This report covers 9 crystals that contain rhodium. Their maximum atomic spin moments were obtained from PBEsol calculations carried out with Quantum ESPRESSO. Before these calculations, the structures had already been relaxed with PBE. Unlike the other columns, the mean atomic mass needs no calculation. It follows from the formula.

| crystal | structure | max. spin moment of an atom (μB) | mean atomic mass (u) |
|---|---|---|---|
| Fe2CoPt3Rh2 | Pmm2 | 3.150 | 120.21 |
| Fe2CoNiPt3Rh | Pmm2 | 3.138 | 114.68 |
| Co2PtRh | Cmmm | 1.980 | 103.96 |
| Mn4RhIr3Si4 | Pm | 3.343 | 84.31 |
| CoRh | P4/mmm | 1.826 | 80.92 |
| CoRh | R-3m | 1.980 | 80.92 |
| NiRh | P4/nmm | 0.564 | 80.80 |
| NiRh | P4/mmm | 0.713 | 80.80 |
| Al2CoRh | P4/mmm | 0.172 | 53.95 |

Mn4RhIr3Si4 has the largest maximum atomic spin moment in the table, at 3.343 μB, and Al2CoRh has the smallest maximum atomic spin moment, at 0.172 μB. If you compare two crystals from the table, the one with the higher mean atomic mass usually also has the larger maximum atomic spin moment. Compare Fe2CoNiPt3Rh with Mn4RhIr3Si4. Although Fe2CoNiPt3Rh has a higher mean atomic mass (114.68 u versus 84.31 u), its maximum atomic spin moment is smaller (3.138 μB versus 3.343 μB). Of the crystals in the table, 3 contain platinum. Their mean maximum atomic spin moment is 2.756 μB, while the others have a mean of 1.433 μB. With nearly equal mean atomic mass (80.92 u and 80.80 u), CoRh (R-3m) and NiRh (P4/nmm) still end up with quite different values of the maximum atomic spin moment, 1.980 μB and 0.564 μB.